## Calculated volume per atom, density and band gap of crystals of space group C2/m that contain sulfur

The volume per atom, density and band gap of 9 crystals of space group C2/m that contain sulfur appear in the table that follows. They come from calculations with LDA, carried out in VASP 6.6.1. The mean atomic mass listed here is fixed by the formula and is not part of the computed data.

| crystal | volume per atom (Å³) | density (g/cm³) | mean atomic mass (u) | band gap (eV) |
|---|---|---|---|---|
| Ca2Mg4Te3S3 | 22.9 | 3.974 | 54.7 | 1.3 |
| Sb2S3 | 22.9 | 4.918 | 67.9 | 0.6 |
| InS | 21.9 | 5.568 | 73.4 | 0.6 |
| GeSn3Se2S6 | 22.3 | 4.829 | 64.9 | 0.2 |
| Sn4Te2SeS | 27.2 | 6.410 | 105.1 | 0.0 |
| Sb4Te3S3 | 27.0 | 5.936 | 96.6 | 0.0 |
| Cd4Te2SeS | 23.3 | 7.255 | 102.0 | 0.0 |
| Ti2FeS4 | 14.3 | 4.636 | 40.0 | 0.0 |
| Ge5Sn2S7 | 20.1 | 4.859 | 58.9 | 0.0 |

No crystal in the table exceeds the density of Cd4Te2SeS, which is 7.255 g/cm³, and none falls below that of Ca2Mg4Te3S3, which is 3.974 g/cm³. As a general tendency, where the mean atomic mass is higher, the density is higher too. Compare Ca2Mg4Te3S3 with Ti2FeS4: Ca2Mg4Te3S3 has the higher mean atomic mass, 54.7 u as against 40.0 u, and yet its density (3.974 g/cm³) is lower than that of Ti2FeS4 (4.636 g/cm³). Even with its heavier atoms, Ca2Mg4Te3S3 is less dense than Ti2FeS4. This is explained entirely by the volume per atom, 22.9 Å³ for Ca2Mg4Te3S3 compared with 14.3 Å³ for Ti2FeS4, because density equals mean atomic mass over volume per atom. Averaged over the 3 crystals that contain selenium, the density comes to 6.165 g/cm³, compared with 4.982 g/cm³ for the rest. As a rule, LDA gives band gaps that are smaller than those measured.